### Crystals that contain titanium: formation energy, mean nearest-neighbour distance and density

We calculated the formation energy, mean nearest-neighbour distance and density of 8 crystals that contain titanium. The method was SevenNet-l3i5, and the program was SevenNet. Unlike the other columns, the mean atomic mass is not computed. It is fixed by the composition.

| crystal | structure | formation energy (eV/atom) | mean nearest-neighbour distance (Å) | density (g/cm³) | mean atomic mass (u) |
|---|---|---|---|---|---|
| TiV3Mn4B4 | Amm2 | -0.5274 | 2.153 | 6.60 | 39 |
| Ti2TaWSi4 | Pmm2 | -0.4133 | 2.608 | 7.81 | 72 |
| CaTiO3 | R3m | -3.0924 | 1.988 | 3.77 | 27 |
| Ti6O | P-31m | -0.8469 | 2.106 | 4.68 | 43 |
| ZrTiPb2O6 | R3m | -2.3619 | 2.072 | 7.70 | 65 |
| HfTi3O8 | P3m1 | -3.0862 | 1.828 | 2.39 | 38 |
| Ba2TiTaO6 | Fm-3m | -3.0178 | 2.209 | 7.25 | 60 |
| HfTiSn2O6 | Amm2 | -2.3920 | 1.984 | 6.65 | 56 |

Of all crystals listed, Ti2TaWSi4 has the highest density (7.81 g/cm³). HfTi3O8 has the lowest density (2.39 g/cm³). There is a tendency for mean atomic mass and density to move in the same direction. Crystals with a higher mean atomic mass mostly show a higher density.

An example against the trend is Ti6O. Its mean atomic mass of 43 u exceeds the 39 u of TiV3Mn4B4. Its density of 4.68 g/cm³ is nonetheless lower than that of TiV3Mn4B4, which is 6.60 g/cm³. Despite heavier atoms, Ti6O is less dense than TiV3Mn4B4. The larger volume per atom of Ti6O is the cause. It amounts to 15.4 Å³, against 9.7 Å³ for TiV3Mn4B4, and density is mean atomic mass over volume per atom.